Crystals of two elements and their calculated Drude plasma energy, electron mean free path at 300 K and phonon-limited resistivity at 300 K

The entries in the table are the Drude plasma energy, electron mean free path at 300 K and phonon-limited resistivity at 300 K of 19 crystals of two elements, computed with PBEsol in the unnamed code. The column with the mean atomic mass is taken from the formula of each crystal rather than computed.

```
crystal,mean atomic mass (u),Drude plasma energy (eV),electron mean free path at 300 K (nm),resistivity from phonons at 300 K (μΩ cm)
TaV (P4/mmm),115.9,6.99,2.0,27.7
WB (Cmcm),97.3,7.40,6.0,13.3
Ta3W (Fm-3m),181.7,8.56,6.0,9.0
WP2 (C2/m),81.9,2.83,6.3,45.2
PdRu (P4/nmm),103.7,7.20,7.5,8.9
Zr2C (CdI2 type),64.8,3.22,7.5,24.9
Ta2Mo (I4/mmm),152.6,7.08,7.6,10.3
HfRh3 (Cu3Au type),121.8,6.09,7.7,11.5
IrRu3 (P-6m2),123.9,8.00,7.8,7.4
GaTe (rock salt),98.7,7.80,7.9,12.9
TiGe (Cmcm),60.2,2.73,8.4,30.8
Al4Co (I4/m),33.4,5.12,9.4,15.0
CuPt3 (Cu3Au type),162.2,6.55,10.6,7.9
Al5W (R32),53.1,4.31,11.1,17.9
In2Ag (antifluorite),112.5,8.00,13.8,7.5
Al2Cu (P2_1/m),39.2,7.70,15.2,6.3
AlAg2 (Cmcm),80.9,7.44,16.4,6.3
InAg3 (Cu3Au type),109.6,8.43,18.7,5.0
Cu2Ag (Immm),78.3,8.61,34.2,2.3
```

The highest Drude plasma energy in the table belongs to Cu2Ag (8.61 eV), the lowest to TiGe (2.73 eV). As a rule, though not always, a crystal with a higher phonon-limited resistivity at 300 K has a lower Drude plasma energy. Ta3W and AlAg2 go against this trend. Ta3W has the higher phonon-limited resistivity at 300 K of the two (9.0 μΩ cm against 6.3 μΩ cm), yet its Drude plasma energy, 8.56 eV, is higher than that of AlAg2, 7.44 eV. One more exception involves GaTe and CuPt3. If we compare the two, the phonon-limited resistivity at 300 K of GaTe is higher, 12.9 μΩ cm against 7.9 μΩ cm. Its Drude plasma energy, however, is higher: 7.80 eV for GaTe and 6.55 eV for CuPt3. The 4 crystals that contain silver have a mean Drude plasma energy of 8.12 eV, compared with 6.11 eV for the rest.